### Crystals of four elements: density and band gap

This table lists the density and band gap of 11 crystals of four elements, calculated with LDA in GPAW 26.7.0. The column of mean atomic mass is computed from composition, not from the calculations.

```
crystal      structure  density (g/cm³)  mean atomic mass (u)  band gap (eV)
AlGaIn2N4        P-42m            6.216                    48           0.95
Zr3HfPb4S12         Pm            6.231                    83           0.91
Al3AsPN           P3m1            3.233                    33           0.00
InSbTeSe2          R3m            6.605                   104           0.18
La2GaAg4Pb        R-3m            9.522                   123           0.00
ZnHgTeSe           R3m            7.207                   118           0.00
Hf2Ni2GeSn       P-4m2           10.981                   111           0.50
ScAlGa2S6           R3            3.705                    40           0.85
ZnCdGe2P4          I-4            4.555                    56           0.99
AlGa2InSb4          Cm            5.479                    96           0.28
HfTiSiGe            Pm            8.564                    82           0.00
```

Hf2Ni2GeSn shows the highest density in the set, 10.981 g/cm³, while Al3AsPN shows the lowest, 3.233 g/cm³. In general, a higher density is accompanied by a higher mean atomic mass, with some exceptions. HfTiSiGe and InSbTeSe2 run against the tendency: with a density of 8.564 g/cm³ against 6.605 g/cm³, HfTiSiGe has the higher density, whereas its mean atomic mass, 82 u against 104 u, is lower. That InSbTeSe2 is less dense than HfTiSiGe while having heavier atoms is explained by the space they occupy. Each atom of InSbTeSe2 takes up 26.255 Å³, against 15.854 Å³ in HfTiSiGe. Volumes obtained with LDA tend to be slightly smaller than measured ones, which makes the densities slightly too high.